Below, 7 point defects in crystals that contain selenium are compared by their density of states near the Fermi level, change in volume per atom and distance to the site's neighbours. Every entry is a calculated result, obtained with PBE+D3(BJ) in the unnamed code.

| crystal | crystal structure | defect | DOS within 0.4 eV of the Fermi level (states/eV per atom) | change in volume (%) | mean distance to neighbours (Å) |
|---|---|---|---|---|---|
| NbSnSeS3 | P3m1 | 16.7% Cl | 0.384 | 1.681 | 2.621 |
| Ga2GeSe | R3m | Sn-doped, cell of 64 atoms | 0.165 | 0.954 | 2.626 |
| WMoTe2Se2 | Pm | 6.25% Sb | 0.305 | -0.354 | 2.760 |
| W2Mo2Te5Se3 | Pm | 10% Sb | 0.351 | -0.952 | 2.748 |
| Hf3WSe8 | Pmm2 | P-doped, cell of 24 atoms | 0.412 | -1.014 | 2.529 |
| NbWTe2Se2 | P-6m2 | 25% Sb | 0.400 | -1.386 | 2.955 |
| GeSeS | P3m1 | 12.5% P | 0.290 | -3.994 | 2.477 |

The change in volume per atom does not follow the density of states near the Fermi level in any evident way. The change in volume per atom ranges from -3.994 % for GeSeS with 12.5% P to 1.681 % for NbSnSeS3 with 16.7% Cl.